Computed change in volume per atom and distance to the site's neighbours, scandium-doped crystals

Given: the change in volume per atom and distance to the site's neighbours of 11 scandium-doped crystals, as calculated with PBE in Quantum ESPRESSO 7.5.

```
crystal    crystal structure                                                              defect  change in volume (%)  mean distance to neighbours (Å)
Al4GaInN6               P3m1                                          Sc-doped, cell of 48 atoms                 1.377                            2.063
Zr3HfO8                 Amm2                                          Sc-doped, cell of 24 atoms                −0.108                            2.099
SrS                rock salt                                          Sc-doped, cell of 32 atoms                −2.789                            2.785
ZrHfO4                  Cmmm                                          Sc-doped, cell of 24 atoms                 0.231                            2.134
TiCoNiSi3                R3m  Sc-doped, −1% biaxial strain in the (0001) plane, cell of 24 atoms                 0.946                            2.663
YB2                   P6/mmm                                          Sc-doped, cell of 24 atoms                −2.022                            2.653
TiZnO3                   R-3                                          Sc-doped, cell of 40 atoms                 0.927                            2.114
SrHfO3                I4/mcm                                          Sc-doped, cell of 40 atoms                 0.140                            2.110
Al2GaInO6                 R3                                          Sc-doped, cell of 40 atoms                 1.240                            2.099
Zr4CN3                  R-3m                                          Sc-doped, cell of 32 atoms                −0.274                            2.325
CaIn2               P6_3/mmc                                          Sc-doped, cell of 36 atoms                −1.195                            3.475
```

As a tendency, the distance to the site's neighbours is smaller where the change in volume per atom is larger. An exception: Sc-doped TiCoNiSi3 has a larger change in volume per atom than Sc-doped Zr3HfO8 (0.946 % against −0.108 %), and still its distance to the site's neighbours of 2.663 Å is larger than that of Sc-doped Zr3HfO8, 2.099 Å. The mean distance to the site's neighbours is 2.111 Å among the 5 crystals that contain oxygen and 2.661 Å among the rest.